The following table summarises substitution energy and distance to the site's neighbours for 9 point defects in crystals that contain hafnium. The values were computed in UPET 0.3.1 at the PET-OMat-S+D3(BJ) level.

| crystal | crystal structure | defect | substitution energy (eV) | mean distance to neighbours (Å) |
|---|---|---|---|---|
| HfS3 | P2_1/m | Bi-doped, cell of 32 atoms | 4.337 | 2.91 |
| HfTiO4 | I-4m2 | Nb-doped, cell of 30 atoms | 3.286 | 2.01 |
| ZrHfBr8 | P2 | Te-doped, cell of 40 atoms | 2.919 | 2.73 |
| ZrHfO4 | Pmn2_1 | Ti-doped, cell of 24 atoms | 1.460 | 2.00 |
| ZrHfTi2O8 | P2 | Ta-doped, cell of 24 atoms | 0.892 | 1.95 |
| HfSiC2 | P3m1 | Al-doped, cell of 36 atoms | 0.669 | 2.08 |
| ZrHfSe4 | P-3m1 | La-doped, cell of 24 atoms | 0.489 | 2.88 |
| SrHfSb2Te2 | P4mm | In-doped, cell of 24 atoms | 0.410 | 3.02 |
| HfTiCl8 | P2 | Zr-doped, cell of 40 atoms | -1.332 | 2.50 |

The distance to the site's neighbours and the substitution energy do not appear to be related in any clear way here.

Defect energies are given for neutral defects, with atoms exchanged with the pure elements.